Calculations with PBE in VASP 6.6.1 give the density of states near the Fermi level and work function of 17 films that contain ruthenium, collected in the table. Before the calculations, each crystal structure was relaxed with PBEsol.

\begin{tabular}{lrrrr}
\hline
crystal & crystal structure & film & DOS within 0.2 eV of the Fermi level (states/eV per atom) & work function (eV) \\
\hline
RuOsB4(110) & Pmm2 & 9.7 Å & 0.312 & 5.364 \\
Ru2B3(10-10) & P6\_3/mmc & 10.0 Å & 0.334 & 5.013 \\
Al2NiRu(110) & P4/mmm & 6.3 Å & 0.489 & 4.765 \\
TiGaNiRu(110) & P4mm & 8.7 Å & 0.503 & 4.492 \\
Al2RuN3(010) & Pmmn & 8.3 Å & 0.511 & 3.864 \\
NiRuSi2(110) & P4/mmm & 8.2 Å & 0.572 & 4.685 \\
Al2Ru(10-10) & CdI2 type & 4.9 Å & 0.630 & 4.392 \\
TiAlRu2(110) & Heusler & 8.5 Å & 0.690 & 4.584 \\
LaRu2As2(100) & I4/mmm & 8.4 Å & 0.706 & 4.014 \\
RuP(100) & – & 8 Å, P at the surface & 0.792 & 4.903 \\
Rh5Ru(100) & C2/m & 11.3 Å & 1.252 & 4.931 \\
GaRu3(0001) & P6\_3/mmc & 6.5 Å & 1.270 & 4.781 \\
IrRu(110) & P4/mmm & 9.5 Å & 1.292 & 5.215 \\
PtRu2(001) & Immm & 12.2 Å & 1.376 & 4.299 \\
Al2CoRu(110) & P4/mmm & 4.1 Å & 1.427 & 4.705 \\
NiCuRu2(11-20) & R-3m & 7.8 Å & 1.507 & 4.493 \\
CoRh2Ru(001) & – & 8 Å, Ru at the surface & 1.546 & 5.075 \\
\hline
\end{tabular}

No consistent trend connects the work function with the density of states near the Fermi level here.